**Calculated minimum direct gap and mean nearest-neighbour distance of sheets that contain germanium**

Calculations with r2SCAN, carried out in the unnamed code, give the minimum direct gap and mean nearest-neighbour distance of the 13 sheets that contain germanium listed below.

\begin{tabular}{lrr}
\hline
crystal & minimum direct gap (eV) & mean nearest-neighbour distance (Å) \\
\hline
ScGeSbTe4 & 0.20 & 2.89 \\
ZnGeSn2O4 & 2.83 & 2.00 \\
CdGeSn2O4 & 1.60 & 2.08 \\
GeSeS & 1.02 & 2.47 \\
PtGe2Se3S3 & 0.97 & 2.43 \\
Ge2BrN & 1.31 & 2.15 \\
Ge2BiSbS5 & 0.90 & 2.70 \\
Ge3BiSb5Te12 & 1.01 & 2.98 \\
MgGeSn2O4 & 2.83 & 2.02 \\
YGe2SbS5 & 0.99 & 2.68 \\
GaGe2SbS5 & 0.88 & 2.59 \\
GeBiSbTe4 & 0.67 & 2.99 \\
GeSnSe3S & 0.84 & 2.54 \\
\hline
\end{tabular}

On the whole, a larger minimum direct gap goes with a smaller mean nearest-neighbour distance in this table. For Ge3BiSb5Te12 and GeSnSe3S the tendency does not hold. With 1.01 eV, the minimum direct gap of Ge3BiSb5Te12 is larger than the 0.84 eV of GeSnSe3S, yet its mean nearest-neighbour distance, 2.98 Å, is larger than 2.54 Å.